Listed below are 15 phosphorus-doped crystals together with their density of states near the Fermi level and substitution energy. These values were obtained from PBE calculations in the unnamed plane-wave code.

```
crystal	crystal structure	defect	DOS within 0.4 eV of the Fermi level (states/eV per atom)	substitution energy (eV)
CrNiAs	P-62m	P-doped, cell of 27 atoms	0.6	-0.923
Ta5NbN3	Cm	P-doped, cell of 27 atoms	0.4	3.292
Ta2PdSe3S3	–	P-doped, sheet, cell of 27 atoms	0.2	1.216
Hf3NbC4	R-3m	P-doped, cell of 32 atoms	0.2	0.833
Hf2W2C3	R-3m	P-doped, cell of 28 atoms	0.5	1.554
CuAsS	Pnma	P-doped, cell of 24 atoms	0.2	0.561
TaSiC2	P3m1	P-doped, cell of 48 atoms	0.2	0.370
Zr4HfC2N3	Cm	P-doped, cell of 30 atoms	0.3	1.182
MoSi3C4	Cm	P-doped, cell of 32 atoms	0.3	1.039
HfTa2C3	Immm	P-doped, cell of 30 atoms	0.3	1.698
NbMo3C2N2	P3m1	P-doped, +1.2% biaxial strain in the (0001) plane, cell of 32 atoms	0.3	1.551
Si2GeC	P3m1	P-doped, cell of 48 atoms	0.2	-0.574
La2C3	I-43d	P-doped, cell of 40 atoms	0.5	-1.188
W2MoN3	R32	P-doped, cell of 24 atoms	0.5	0.717
Si5C	C2/m	P-doped, cell of 36 atoms	0.1	-1.202
```

At 3.292 eV, the substitution energy of P-doped Ta5NbN3 is the highest in this set. That of P-doped Si5C, at -1.202 eV, is the lowest. The density of states near the Fermi level and the substitution energy of these crystals do not appear to be related in any clear way. A mean substitution energy of 1.892 eV is obtained for the 3 crystals that contain niobium, against 0.371 eV for all others. Defect energies are stated for neutral defects, with atoms exchanged with the pure elements.